Band gap and ionisation energy across a set of films with (11-20) faces that contain sulfur

This table covers 7 films with (11-20) faces that contain sulfur. For each crystal it gives band gap and ionisation energy. The values come from PBEsol calculations run in SIESTA 5.4.2. r2SCAN was used for an earlier relaxation of the crystal structures.

```
crystal           crystal structure   film  band gap (eV)  ionisation energy (eV)
MgZn4SeS4(11-20)                R3m  3.9 Å          3.159                   5.902
ZnS(11-20)                 wurtzite  7.7 Å          3.059                   6.298
CsLuS2(11-20)                  R-3m  4.0 Å          2.875                   4.767
CdHgTeS(11-20)                  R3m  4.4 Å          1.995                   5.548
Cd5SeS4(11-20)                  R3m  6.2 Å          1.883                   5.862
Cd4Te2SeS(11-20)                R3m  6.6 Å          1.646                   5.523
Sn3TeSeS(11-20)                P3m1  6.4 Å          0.573                   4.552
```

For MgZn4SeS4(11-20), the band gap is 3.159 eV. No other crystal in the table reaches this value. At the other end, Sn3TeSeS(11-20) has the smallest band gap, 0.573 eV. As a rule, the ionisation energy is higher in crystals whose band gap is larger. CsLuS2(11-20) and Cd5SeS4(11-20) are an example of an exception. Although the band gap of CsLuS2(11-20) is larger, at 2.875 eV against 1.883 eV, its ionisation energy is lower, at 4.767 eV against 5.862 eV. Averaged over the 3 crystals that contain tellurium, the band gap is 1.405 eV. Averaged over the others, it is 2.744 eV.